# Calculated density of states near the Fermi level and change in volume per atom for point defects in crystals that contain tantalum

I ran PBEsol calculations in Quantum ESPRESSO on 10 point defects in crystals that contain tantalum to get their density of states near the Fermi level and change in volume per atom. The table gives the results.

```
crystal	crystal structure	defect	DOS within 0.4 eV of the Fermi level (states/eV per atom)	change in volume (%)
Ba2TaSnO6	P4/mmm	16.7% H	0.210	1.411
TaNb3As2P2	Cm	25% S	0.276	-0.334
Hf3Ta2NbC6	Pmm2	16.7% N	0.286	-0.854
TaNb5N6	P-6m2	20% Ti	0.307	-1.725
Ta3Nb2C5	C2/m	16.7% W	0.344	-0.707
ZrTiTaN3	P3m1	Hf-doped, cell of 24 atoms	0.368	0.826
TaWN2	Pmm2	6.25% F	0.396	1.327
TaNbSi2	Pmm2	25% Ga	0.420	1.248
TaNbCN	P3m1	O-doped, cell of 36 atoms	0.432	-0.304
Ta2NbRu9	Cmmm	5.56% Pt	1.024	0.322
```

In this set the change in volume per atom does not follow the density of states near the Fermi level in any clear way. Averaged over the 7 crystals that contain niobium, the change in volume per atom is -0.336 %. For the rest it is 1.188 %.